Crystals that contain scandium: minimum direct gaps

This table lists the minimum direct gaps of 11 crystals that contain scandium, which I calculated with mBJ in VASP 6.6.1. All structures come from an earlier relaxation with HSE06, and I used them as they were. The mean atomic mass follows from the chemical formula alone, so it is not a computed result.

| crystal | structure | mean atomic mass (u) | minimum direct gap (eV) |
|---|---|---|---|
| LuScAs2O8 | I-4m2 | 41 | 5.19 |
| Sc6AsN5 | P31m | 35 | 2.44 |
| Sc2GaInN4 | P4mm | 41 | 1.54 |
| YSc2InN4 | P4mm | 44 | 1.37 |
| ScNbO4 | I4_1/a | 34 | 4.54 |
| Sc2Ge2O7 | C2/m | 32 | 5.88 |
| LuScV2O8 | I-4m2 | 37 | 3.83 |
| CuScO2 | R-3m | 35 | 2.37 |
| Ba2ScTaO6 | Fm-3m | 60 | 4.30 |
| ScVO4 | I4_1/amd | 27 | 3.63 |
| ScAgO2 | R-3m | 46 | 3.79 |

- The mean atomic mass and the minimum direct gap appear unrelated in this set of crystals.
- For the 8 crystals that contain oxygen, the minimum direct gap averages 4.19 eV, against 1.78 eV for the remaining ones.
- In this table Sc2Ge2O7 reaches the largest minimum direct gap, 5.88 eV, while YSc2InN4 has the smallest minimum direct gap, 1.37 eV.